# Screening results: volume per atom and density of states near the Fermi level for crystals that contain palladium

Using VASP with optB86b-vdW, we computed the volume per atom and density of states near the Fermi level for a set of 12 crystals that contain palladium, listed in the table that follows.

```
crystal	volume per atom (Å³)	DOS within 0.2 eV of the Fermi level (states/eV per atom)
AlPd (P2_13)	14.5	0.246
Pd2SiGe (P2_1/m)	15.7	0.271
MnPdSb (half-Heusler)	19.6	0.283
NiPdGe2 (Pmn2_1)	15.1	0.290
Cu3Pd (Cu3Au type)	12.5	0.379
Pd3TeSe5 (P3m1)	20.6	0.433
NiPd2Sn (P4/mmm)	15.0	0.461
MnFePd6 (P4/mmm)	14.5	0.747
TiPd7 (Fm-3m)	14.8	1.115
Zr2FePd3 (R-3m)	16.5	1.135
AgPd3 (I4/mmm)	15.4	1.408
FePd (CsCl type)	13.8	1.456
```

- At the top of the range, the density of states near the Fermi level of FePd is highest, at 1.456 states/eV per atom. At the bottom sits AlPd, with 0.246 states/eV per atom.
- We see no clear connection between the volume per atom and the density of states near the Fermi level across these crystals.
- The mean density of states near the Fermi level is 1.113 states/eV per atom among the 3 crystals that contain iron and 0.543 states/eV per atom among the rest.